### Band gaps of crystals of space group Pm that contain germanium

The 7 crystals of space group Pm that contain germanium in this table are compared by band gaps. The calculations used SCAN and were run in VASP. Structural relaxation preceded the calculations and was done with LDA. The mean atomic masses are determined by the formulas, not by the calculations. A calculated result does not establish that a crystal can be made, and some of the crystals considered here exist only on paper.

```
crystal      mean atomic mass (u)  band gap (eV)
Si5GeN8                     23.22            4.8
GeSn5N8                     55.59            0.7
Pd2Pt2Si3Ge                 94.99            0.0
Si2Ge3SnN8                  36.06            2.9
Hf2GeSnO8                   56.36            3.4
Hf5GeN8                     76.94            1.7
Ni3PdSiGe3                  66.06            0.0
```

As a rule, a larger band gap goes with a lower mean atomic mass, though not in every case. Compare Hf2GeSnO8 (band gap 3.4 eV, mean atomic mass 56.36 u) with GeSn5N8 (band gap 0.7 eV, mean atomic mass 55.59 u). The band gap is larger for Hf2GeSnO8, but the mean atomic mass is higher, contrary to the tendency.